For 11 crystals that contain oxygen I calculated the onset of strong absorption, effective electron mass and mean nearest-neighbour distance with r2SCAN+rVV10 in VASP. The results are in the table that follows.

```
crystal	onset of absorption above 10 per μm (eV)	electron mass (mₑ)	mean nearest-neighbour distance (Å)
ScFeO3 (P4mm)	2.60	4.01	1.929
PdGeO3 (C2/m)	4.16	1.31	1.830
Ge2O3 (R-3)	3.88	1.15	1.904
MoO3 (P2_1/m)	3.40	1.07	1.760
CO2 (Cmce)	8.32	0.71	1.167
Ba2HfTiO6 (P4/mmm)	3.47	0.71	2.177
Mg2ZnGe3O6 (Pm)	2.19	0.54	1.911
Mg2ZnSn3O6 (Pm)	2.14	0.50	2.030
Lu2Ge2O5 (P-3m1)	2.48	0.38	2.261
PbO (Pbcm)	2.99	0.33	2.233
In2Ge2O5 (P-3m1)	1.79	0.20	2.237
```

Of all entries, CO2 shows the highest onset of strong absorption (8.32 eV), while In2Ge2O5 shows the lowest onset of strong absorption (1.79 eV). Crystals with a higher onset of strong absorption tend to have a smaller mean nearest-neighbour distance, though not in every case.

An example against the trend: Ba2HfTiO6 has a higher onset of strong absorption than Mg2ZnGe3O6, 3.47 eV compared with 2.19 eV, and still a larger mean nearest-neighbour distance, 2.177 Å compared with 1.911 Å. The same happens with Ge2O3 and MoO3. Although Ge2O3 has the higher onset of strong absorption (3.88 eV versus 3.40 eV), its mean nearest-neighbour distance is larger: 1.904 Å against 1.760 Å for MoO3.